### Table: band gaps of crystals that contain cadmium

Using PySCF 2.15.1 at the PBE level, we calculated the band gaps of 11 crystals that contain cadmium. The values are listed below. Before these calculations, all structures were relaxed using PBEsol. Note the mean atomic mass column: it comes straight from the formula rather than from the calculations.

| crystal | structure | band gap (eV) | mean atomic mass (u) |
|---|---|---|---|
| CsCdBr3 | P6_3/mmc | 2.935 | 97 |
| Zn3CdTe4 | P-4m2 | 1.085 | 102 |
| ZnCdTe2 | P-4m2 | 1.053 | 108 |
| ZnCdTe2 | P3m1 | 0.925 | 108 |
| ZnCdSe2 | P3m1 | 0.765 | 84 |
| CdS | NiAs type | 0.727 | 72 |
| CdHg3Te4 | P-4m2 | 0.000 | 153 |
| Cd2TeSe | P4/mmm | 0.000 | 108 |
| Cd2SiGeN4 | P3m1 | 0.000 | 48 |
| GaCdPt | half-Heusler | 0.000 | 126 |
| CdO | rock salt | 0.000 | 64 |

No clear trend links the band gap to the mean atomic mass in these results.